# Table of lattice parameter c, mean nearest-neighbour distance and density, crystals of space group R-3c that contain oxygen

The table below lists the lattice parameter c, mean nearest-neighbour distance and density of 18 crystals of space group R-3c that contain oxygen, calculated with PBEsol in GPAW 26.7.0. The column for mean atomic mass requires no calculation of the kind described above. It is determined by the formula.

| crystal | c (Å) | mean nearest-neighbour distance (Å) | density (g/cm³) | mean atomic mass (u) |
|---|---|---|---|---|
| TaAgO3 | 13.8308 | 2.068 | 9.32 | 67.36 |
| TiBiO3 | 12.6573 | 2.088 | 8.49 | 60.97 |
| Rh2O3 | 13.8998 | 2.032 | 7.96 | 50.76 |
| LaCoO3 | 12.8324 | 2.014 | 7.51 | 49.17 |
| BaSnO3 | 14.2834 | 2.230 | 7.20 | 60.81 |
| LaVO3 | 13.2402 | 2.065 | 6.71 | 47.57 |
| YCoO3 | 12.1384 | 1.961 | 6.52 | 39.17 |
| Ga2O3 | 13.5612 | 1.961 | 6.24 | 37.49 |
| Fe2O3 | 13.2695 | 1.880 | 6.19 | 31.94 |
| ScCoO3 | 11.8626 | 1.914 | 5.46 | 30.38 |
| GaBO3 | 14.2616 | 1.507 | 4.88 | 25.71 |
| Ti2O3 | 13.9020 | 2.002 | 4.67 | 28.75 |
| NiCO3 | 14.4895 | 1.442 | 4.51 | 23.74 |
| SO3 | 11.3770 | 1.682 | 4.27 | 20.01 |
| VBO3 | 14.4280 | 1.510 | 4.12 | 21.95 |
| TiBO3 | 14.7443 | 1.518 | 3.83 | 21.33 |
| MnCO3 | 15.4299 | 1.469 | 3.78 | 22.99 |
| MgCO3 | 14.9245 | 1.452 | 3.00 | 16.86 |

- On the whole, the mean nearest-neighbour distance is larger where the mean atomic mass is higher, though the tendency is not strict.
- NiCO3 and SO3 run against this tendency. NiCO3 has the higher mean atomic mass of the two (23.74 u against 20.01 u), yet its mean nearest-neighbour distance is smaller (1.442 Å against 1.682 Å).
- The largest mean nearest-neighbour distance in the table belongs to BaSnO3, at 2.230 Å. The smallest belongs to NiCO3, at 1.442 Å.
- For ScCoO3 1.914 Å, YCoO3 1.961 Å, LaCoO3 2.014 Å, which differ only by one element taken down its group, the mean nearest-neighbour distance rises from each member to the next.